# Static permittivity, density and electronic permittivity for a set of crystals that contain barium

The static permittivity, density and electronic permittivity given here for 7 crystals that contain barium are calculated values, obtained with LDA in VASP.

| crystal | structure | static relative permittivity | density (g/cm³) | electronic relative permittivity |
|---|---|---|---|---|
| BaSrZrPdO6 | F-43m | 26.7 | 6.71 | 6.45 |
| BaLiH3 | cubic perovskite | 13.1 | 4.14 | 5.45 |
| BaSrTiSnO6 | F-43m | 38.1 | 6.39 | 5.08 |
| BaSrTiSnO6 | Pmm2 | 37.7 | 6.36 | 4.97 |
| BaS | P6_3/mmc | 8.5 | 3.77 | 4.07 |
| BaS | zinc blende | 6.5 | 3.47 | 3.90 |
| BaClF | half-Heusler | 12.1 | 4.16 | 2.79 |

As a rule, crystals whose density is higher also have a higher static permittivity. One departure is seen for BaSrZrPdO6, whose density of 6.71 g/cm³ is higher than the 6.39 g/cm³ of BaSrTiSnO6 (F-43m), while its static permittivity of 26.7 is lower than the 38.1 of BaSrTiSnO6 (F-43m). Among the crystals listed, BaSrZrPdO6 has the highest density, at 6.71 g/cm³, and BaS (zinc blende) the lowest, at 3.47 g/cm³.